Calculations with PET-MAD-S 1.6 in UPET gave the volume per atom, formation energy and lattice parameter c shown here. The table contains 12 crystals of space group P31m that contain phosphorus. The mean atomic mass follows directly from the formula of each crystal.

\begin{tabular}{lrrrr}
\hline
crystal & volume per atom (Å³) & formation energy (eV/atom) & c (Å) & mean atomic mass (u) \\
\hline
AlB5P5N & 11.78 & -0.36 & 5.355 & 21 \\
Ga2InB3P3N3 & 12.45 & -0.44 & 5.434 & 35 \\
GaB5P6 & 12.88 & -0.38 & 5.468 & 26 \\
Al5GaP6 & 20.54 & -0.69 & 6.354 & 33 \\
Al3Ga2InP6 & 21.23 & -0.59 & 6.425 & 43 \\
Al3GaIn2P6 & 22.10 & -0.56 & 6.509 & 47 \\
Al6As5P & 22.54 & -0.63 & 6.556 & 47 \\
Al6SbAs3P2 & 23.10 & -0.57 & 6.609 & 48 \\
Ga6Sb3AsP2 & 24.90 & -0.29 & 6.827 & 77 \\
Al6Sb3AsP2 & 25.27 & -0.39 & 6.853 & 55 \\
Al6Sb3As2P & 25.72 & -0.39 & 6.887 & 59 \\
In6SbAs2P3 & 28.02 & -0.32 & 7.072 & 88 \\
\hline
\end{tabular}

The volume per atom ranges from 11.78 Å³ for AlB5P5N to 28.02 Å³ for In6SbAs2P3. The order by lattice parameter c and the order by volume per atom are identical for every crystal in the table. Split the table by whether the crystals contain boron. The 3 that do have a mean volume per atom of 12.37 Å³. The others average 23.71 Å³. Whether all of these crystals can be produced is not settled by these calculations. Some are known only as computed structures.